**Net spin moments per atom in a set of crystals that contain nickel**

Below are 10 crystals that contain nickel. Their net spin moments per atom come from LDA calculations carried out in SIESTA. A relaxation with PBEsol preceded these calculations and fixed the structures. The mean atomic mass is not a result of the calculations. It follows from the formula.

| crystal | structure | net moment per atom (μB) | mean atomic mass (u) |
|---|---|---|---|
| Fe3Ni5PdPt3 | Pmmm | 1.1 | 96.1 |
| MnFeNi5Pt | Immm | 1.2 | 74.9 |
| Fe6NiPt | P4/mmm | 2.1 | 73.6 |
| FeCo3Ni3Pd2 | P31m | 1.1 | 69.1 |
| Co6NiPd | Pmm2 | 1.3 | 64.8 |
| CoNi | P4/nmm | 1.1 | 58.8 |
| Ba2CdNiC6 | Fm-3m | 0.0 | 51.8 |
| Ni4N | Pm-3m | 0.3 | 49.8 |
| Al4CoNi2Rh | Imma | 0.0 | 48.4 |
| ZnNiO2 | R-3m | 0.0 | 39.0 |

Of the crystals listed, 4 contain iron. Their mean net spin moment per atom is 1.4 μB, compared with 0.5 μB for the others. Comparing any two crystals, the one with the larger net spin moment per atom usually has the higher mean atomic mass too. Co6NiPd and Fe3Ni5PdPt3 go against this tendency: Co6NiPd has the larger net spin moment per atom (1.3 μB against 1.1 μB), yet its mean atomic mass, 64.8 u, is lower than that of Fe3Ni5PdPt3, 96.1 u.